Results for crystals of two elements: volume per atom and formation energy

The table lists the volume per atom and formation energy of 16 crystals of two elements, calculated with rSCAN in VASP 6.6.1. Note on the mass column: these values follow from the formulas and are not calculated results.

```
crystal,structure,mean atomic mass (u),volume per atom (Å³),formation energy (eV/atom)
Ru7Si4,P-6m2,75,14.119,-0.190
SiSb2,Pa-3,91,25.059,0.281
MgO,zinc blende,20,11.767,-2.908
Nb3Bi,Pm-3n,122,19.361,-0.036
TiNb,CsCl type,70,17.346,0.086
NiS,NiAs type,45,13.088,-0.367
NiSi2,fluorite,38,12.991,-0.329
Cu3Ag,Cmmm,75,13.017,0.111
VN,P4/nmm,32,8.642,-1.203
NiCu,CsCl type,61,10.894,0.111
AuSi4,Ccce,62,16.195,0.407
ScB12,Fm-3m,13,7.752,-0.230
NiSb,rock salt,90,17.729,0.043
AuGe4,Ccce,97,19.088,0.277
TiTa,P-3m1,114,17.820,0.159
TaV,P-3m1,116,16.177,0.366
```

Of the crystals in the table, AuSi4 has the highest formation energy (0.407 eV/atom) and MgO has the lowest formation energy (-2.908 eV/atom). There is a general trend in the table. When the mean atomic mass is higher, the formation energy is in most cases higher as well. Not every pair follows the tendency. Nb3Bi has the higher mean atomic mass (122 u, compared with 62 u for AuSi4), yet its formation energy is lower (-0.036 eV/atom, compared with 0.407 eV/atom).